Calculated with optB86b-vdW in VASP 6.6.1, the maximum atomic spin moment and band gap of 8 crystals that contain chromium are set out below. The geometries were taken from an earlier relaxation with PBE. The mean atomic mass is not a calculated result but follows from the formula.

| crystal | structure | mean atomic mass (u) | max. spin moment of an atom (μB) | band gap (eV) |
|---|---|---|---|---|
| NaCrO2 | C2/m | 27 | 2.7 | 1.55 |
| KCrO2 | C2/m | 31 | 2.8 | 1.45 |
| LiCrO2 | C2/m | 23 | 2.7 | 1.32 |
| CuCrO2 | C2/m | 37 | 2.8 | 1.27 |
| Cr2Se3 | R-3 | 68 | 3.0 | 0.00 |
| CrGa2Fe | P4/mmm | 62 | 2.9 | 0.00 |
| CrAlFeSb | P2_1 | 64 | 2.2 | 0.00 |
| CsCr2O6 | Fd-3m | 37 | 0.5 | 0.00 |

The series LiCrO2 1.32 eV, NaCrO2 1.55 eV, KCrO2 1.45 eV shows no steady trend in band gap down the group. Crystals with a larger band gap tend to have a lower mean atomic mass. The tendency does not hold for NaCrO2 and LiCrO2. Here the crystal with the larger band gap, NaCrO2 (1.55 eV against 1.32 eV), has the higher mean atomic mass (27 u against 23 u). For the 5 crystals that contain oxygen, the band gap averages 1.12 eV. The remaining entries average 0.00 eV.